The table lists distance to the site's neighbours and density of states near the Fermi level for 9 point defects in crystals that contain titanium, all calculated with PBEsol in VASP 6.6.1.

```
crystal	crystal structure	defect	mean distance to neighbours (Å)	DOS within 0.4 eV of the Fermi level (states/eV per atom)
Ti2AlCu	P4/mmm	25% Pb	2.91	1.01
TiSi	Cmmm	25% Ge, +1.2% biaxial strain in the (100) plane	2.74	0.60
TiOsP	P-62m	16.7% Nb	2.89	0.59
TiAl3	C2/m	Hf-doped, cell of 24 atoms	2.88	0.58
Ti3Mo3Si2C4	P3m1	11.1% Hf	2.21	0.47
ZrTi2N3	I4/mmm	Mo-doped, cell of 30 atoms	2.17	0.41
Hf2Ti3NbN6	C2/m	16.7% C	2.18	0.36
TiSnSe4	–	25% Sb, sheet	2.72	0.28
Ti4WC5	R-3m	6.67% P	2.32	0.28
```

Set side by side, distance to the site's neighbours and density of states near the Fermi level mostly move in the same direction, a larger distance to the site's neighbours going with a higher density of states near the Fermi level. Not every pair follows the tendency. The distance to the site's neighbours of TiSnSe4 with 25% Sb is larger than that of Mo-doped ZrTi2N3 (2.72 Å versus 2.17 Å), while its density of states near the Fermi level of 0.28 states/eV per atom is lower than the 0.41 states/eV per atom of Mo-doped ZrTi2N3.